This table gives calculated values of mean nearest-neighbour distance and electron affinity for 9 films that contain oxygen. The calculations were done with r2SCAN in VASP 6.6.1.

\begin{tabular}{lrrrr}
\hline
crystal & crystal structure & film & mean nearest-neighbour distance (Å) & electron affinity (eV) \\
\hline
MgZnO2(11-20) & P-6m2 & 7.0 Å & 1.961 & 3.1 \\
Ta2O5(010) & Cmmm & 6.6 Å & 1.927 & 3.5 \\
HfO2(001) & Pnma & 9.8 Å & 2.041 & 3.5 \\
NbAlO4(010) & P2\_12\_12 & 7.4 Å & 1.862 & 4.0 \\
CaMoO4(001) & I4\_1/a & 11.3 Å & 1.879 & 4.0 \\
HfMoN2O2(110) & C2/m & 11.2 Å & 1.863 & 4.5 \\
TaFeO4(001) & P2\_1/c & 5.1 Å & 1.877 & 5.4 \\
TiO2(110) & P4\_2/mnm & 16.2 Å & 1.897 & 5.6 \\
SnSiO4(100) & Pmn2\_1 & 7.4 Å & 1.816 & 5.6 \\
\hline
\end{tabular}

- The mean nearest-neighbour distance ranges from 1.816 Å for SnSiO4(100) up to 2.041 Å for HfO2(001).
- As a rule, crystals with a larger electron affinity have a smaller mean nearest-neighbour distance, though there are exceptions.
- Compared with NbAlO4(010), TiO2(110) has the larger electron affinity (5.6 eV against 4.0 eV), yet its mean nearest-neighbour distance of 1.897 Å is larger than the 1.862 Å of NbAlO4(010).